In this example, VASP and HSE06 were used to calculate the volume per atom, density and band gap for 6 crystals that contain silicon, and the results are collected in the table below. Only the mean atomic mass is not calculated here. It is simply derived from the formula of each crystal.

```
crystal,structure,volume per atom (Å³),density (g/cm³),band gap (eV),mean atomic mass (u)
SiGe,wurtzite,21.30,3.9,0.98,50.36
Mg2ZrSi2,P4/mmm,18.43,3.5,0.00,39.20
SiC,zinc blende,10.27,3.2,2.23,20.05
Si3Ge,P-4m2,20.73,3.1,0.96,39.22
SiO2,P4_32_12,14.24,2.3,7.52,20.03
SiO2,I-42d,14.96,2.2,7.73,20.03
```

As a general pattern, the volume per atom tends to be larger where the mean atomic mass is higher. Some crystals may not follow it. Looking closely, SiC and SiO2 (I-42d) do not fit the pattern. The mean atomic mass is 20.05 u for SiC and 20.03 u for SiO2 (I-42d), while the volume per atom is 10.27 Å³ for SiC and 14.96 Å³ for SiO2 (I-42d), so the volume per atom of SiC is smaller. Two crystals, SiC and SiO2 (I-42d), have nearly equal mean atomic mass (20.05 u, 20.03 u). Their volume per atom, on the other hand, is clearly different: 10.27 Å³ compared with 14.96 Å³. The largest volume per atom belongs to SiGe, at 21.30 Å³. At the other end sits SiC, whose volume per atom of 10.27 Å³ is the smallest in the table.